The table below lists 8 crystals that contain vanadium with their net spin moment per atom and density. All values were calculated with PBE in VASP 6.6.1.

```
crystal            net moment per atom (μB)  density (g/cm³)
TaVGe2 (R-3m)                         0.238              9.1
VN (zinc blende)                      0.384              4.9
CsVAs2Te7 (C2)                        0.182              4.3
LaYV2O6 (P4/mmm)                      0.263              6.1
La2VMnO6 (R-3)                        0.600              6.4
V4Mn3PbO12 (Im-3)                     0.950              6.1
HfV2IrO8 (C2/m)                       0.083              7.6
HfTi2VO8 (Pmmm)                       0.083              5.7
```

Knowing the density of a crystal here does not tell you much about its net spin moment per atom.

With PBE, calculated volumes usually come out slightly too large, so the densities are slightly too low.